### Calculated formation energy and basal-plane Drude plasma energy of crystals of two elements

This entry gives the calculated formation energy and basal-plane Drude plasma energy for 6 crystals of two elements, obtained with r2SCAN in the unnamed plane-wave code.

```
crystal           formation energy (eV/atom)  basal-plane Drude plasma energy (eV)
AlCu3 (P4/mmm)                        −0.188                                  8.98
In2Ag (P4/mmm)                        −0.047                                  7.67
TiMo5 (P4/mmm)                        −0.091                                  6.74
Ta3Pd2 (I4/mmm)                       −0.307                                  5.73
LaGa2 (P6/mmm)                        −0.823                                  4.09
Ti2O (CdI2 type)                      −1.991                                  3.19
```

In most pairs of crystals, the one with the higher basal-plane Drude plasma energy also has the higher formation energy. One exception involves AlCu3 and In2Ag. The basal-plane Drude plasma energy of AlCu3 (8.98 eV) exceeds that of In2Ag (7.67 eV), while its formation energy (−0.188 eV/atom) is lower than that of In2Ag (−0.047 eV/atom). Of all entries, In2Ag has the highest formation energy (−0.047 eV/atom) and Ti2O the lowest formation energy (−1.991 eV/atom).